Worked example: band gap, ionisation energy and mean nearest-neighbour distance of films that contain indium

All the values in the table below come from calculations, not measurements: PBE in the unnamed plane-wave code was used to work out the band gap, ionisation energy and mean nearest-neighbour distance of 13 films that contain indium.

```
crystal           crystal structure                    film  band gap (eV)  ionisation energy (eV)  mean nearest-neighbour distance (Å)
GaIn4Sb5(100)                 I-4m2                   4.6 Å           0.75                   4.777                               2.7826
In2SbP(11-20)                  P3m1                  13.3 Å           0.48                   4.663                               2.6393
GaInSbAs(11-20)                 R3m                   8.8 Å           0.72                   4.726                               2.6038
AlInBiAs(11-20)                 R3m                   6.7 Å           0.23                   4.638                               2.5955
InAgSe2(110)                  I-42d                   8.8 Å           1.02                   5.609                               2.5898
LiInSe2(010)                 Pna2_1                   4.3 Å           2.21                   6.149                               2.5032
Ga3InP4(11-20)                 P3m1                   9.9 Å           1.51                   5.365                               2.3823
In2BSb2P(11-20)                P3m1                   4.2 Å           1.12                   5.014                               2.3781
GaInAsN(11-20)                    –  7 Å, As at the surface           0.21                   4.592                               2.1755
In2O3(100)                     C2/m                  12.9 Å           0.92                   6.488                               2.0901
InCuO2(11-20)              P6_3/mmc                   8.4 Å           0.20                   4.601                               1.9148
AlInO3(11-20)                   R3m                  11.5 Å           1.53                   6.383                               1.9138
AlInCu2O4(11-20)              P-3m1                   4.7 Å           0.36                   4.574                               1.8675
```

The largest band gap in this table is that of LiInSe2(010), 2.21 eV, while the smallest is that of InCuO2(11-20), 0.20 eV. There is a tendency here: the higher the ionisation energy, the larger the band gap. It does not hold for every pair. Not every pair follows this. The band gap of In2O3(100) (0.92 eV) is smaller than that of Ga3InP4(11-20) (1.51 eV), even though In2O3(100) has a higher ionisation energy, 6.488 eV against 5.365 eV. The 3 crystals that contain arsenic have a mean band gap of 0.39 eV, while the rest have a mean of 1.01 eV.